Point defects in crystals that contain indium compared by distance to the site's neighbours and change in volume per atom

Below are distance to the site's neighbours and change in volume per atom for 9 point defects in crystals that contain indium. All numbers come from PET-OMat-S calculations run in UPET 0.3.1.

```
crystal,crystal structure,defect,mean distance to neighbours (Å),change in volume (%)
InCu3O2,R-3m,"Zn-doped, cell of 24 atoms",1.951,-4.27
Al2InN3,Cm,"Co-doped, cell of 36 atoms",2.001,0.56
In6PN5,Cm,"Ge-doped, cell of 36 atoms",2.042,-1.20
Ga2InN3,P6_3mc,"C-doped, cell of 36 atoms",2.072,0.53
Al2Ga3InN6,P3m1,16.7% C,2.119,1.08
GaIn2As2P,P3m1,"Mg-doped, cell of 24 atoms",2.561,-1.08
In6SbAs5,P3m1,16.7% Cd,2.691,-0.69
Ga3InSb4,Cm,"Mg-doped, cell of 32 atoms",2.766,-0.57
InSb,Cmcm,16.7% Ga,3.215,-3.01
```

Of all entries, InSb with 16.7% Ga has the largest distance to the site's neighbours (3.215 Å) and Zn-doped InCu3O2 the smallest (1.951 Å). Here the change in volume per atom gives no useful hint about the distance to the site's neighbours. Averaged over the 3 crystals that contain antimony, the distance to the site's neighbours is 2.891 Å, against 2.124 Å for the rest.